Computed values: maximum gap near the Fermi level and outward shift of the neighbours of point defects in crystals that contain chlorine

Below you will find 6 point defects in crystals that contain chlorine. Their maximum gap near the Fermi level and outward shift of the neighbours were calculated with WC, and SIESTA 5.4.2 was the program used.

```
crystal     crystal structure                                                               defect  max. gap near the Fermi level (eV)  mean outward shift of neighbours (Å)
CdCl2                       –                                  Cd vacancy, sheet, cell of 35 atoms                               4.162                                 0.059
K2BrCl                 P4/mmm                                         Cl vacancy, cell of 31 atoms                               3.991                                 0.030
LiCl                     Immm  Cl vacancy, −2% biaxial strain in the (110) plane, cell of 31 atoms                               3.758                                −0.062
Ba3CaCl4F4               I4mm                           Ba vacancy (site 1 of 2), cell of 23 atoms                               3.365                                 0.288
ZnGeCl6                     –                                  Zn vacancy, sheet, cell of 31 atoms                               2.196                                 0.003
Rb2PbCl6                Fm-3m                                         Rb vacancy, cell of 35 atoms                               0.601                                 0.092
```

Among these crystals, the Cd vacancy in CdCl2 has the largest maximum gap near the Fermi level (4.162 eV). The smallest value, 0.601 eV, is found for the Rb vacancy in Rb2PbCl6. It is worth checking whether maximum gap near the Fermi level and outward shift of the neighbours are related. For these crystals, no clear link can be seen.